The following table collects the distance to the site's neighbours, density of states near the Fermi level and change in volume per atom for 8 point defects in crystals that contain silicon. Every entry comes from a calculation with rSCAN in GPAW.

| crystal | crystal structure | defect | mean distance to neighbours (Å) | DOS within 0.4 eV of the Fermi level (states/eV per atom) | change in volume (%) |
|---|---|---|---|---|---|
| Co2PdPtSi2 | P-4m2 | 25% Cu | 2.378 | 0.31 | 1.5 |
| NiSi2 | fluorite | 25% Zn | 2.476 | 0.39 | 7.3 |
| RuSi | CsCl type | 12.5% Pd | 2.570 | 0.35 | 1.7 |
| W4Si5Ge3 | Amm2 | 25% Mo | 2.644 | 0.13 | -0.1 |
| BaSi2 | CdI2 type | 16.7% Ta | 2.745 | 0.41 | -1.5 |
| TiNiSi2 | Pmn2_1 | 25% Hf | 2.785 | 0.35 | 2.5 |
| ZrHfTa2Si4 | Pmm2 | 25% Nb, +2% biaxial strain in the (001) plane | 2.874 | 0.42 | -0.3 |
| NbSi2 | P6_222 | 16.7% As | 2.882 | 0.28 | 1.7 |

The highest density of states near the Fermi level in the table belongs to ZrHfTa2Si4 with 25% Nb (0.42 states/eV per atom). The lowest belongs to W4Si5Ge3 with 25% Mo (0.13 states/eV per atom). Comparing change in volume per atom with density of states near the Fermi level, we find no clear relation between the two in this table.